Calculations with PBEsol in Quantum ESPRESSO 7.5 give the density, bulk modulus and transverse speed of sound of the 9 crystals of space group I4/mcm shown in the table.

| crystal | density (g/cm³) | bulk modulus (GPa) | transverse speed of sound (km/s) |
|---|---|---|---|
| BaZrO3 | 6.27 | 157.7 | 3.663 |
| PdSi2 | 6.13 | 152.1 | 2.440 |
| Sc2Fe | 4.53 | 93.6 | 2.207 |
| CsHF2 | 3.98 | 21.9 | 1.450 |
| KHBr2 | 3.09 | 13.5 | 1.544 |
| NaHF2 | 2.60 | 38.8 | 2.809 |
| KClF4 | 2.48 | 21.2 | 1.843 |
| KHF2 | 2.44 | 29.1 | 2.480 |
| KHCl2 | 2.01 | 15.9 | 2.081 |

Bulk modulus and transverse speed of sound tend to rise together, a higher bulk modulus mostly going with a higher transverse speed of sound. PdSi2 departs from this: its bulk modulus is higher than that of NaHF2 (152.1 GPa against 38.8 GPa), yet its transverse speed of sound is lower (2.440 km/s against 2.809 km/s). Crystals that contain hydrogen, 5 in number, average a bulk modulus of 23.8 GPa, the others 106.1 GPa.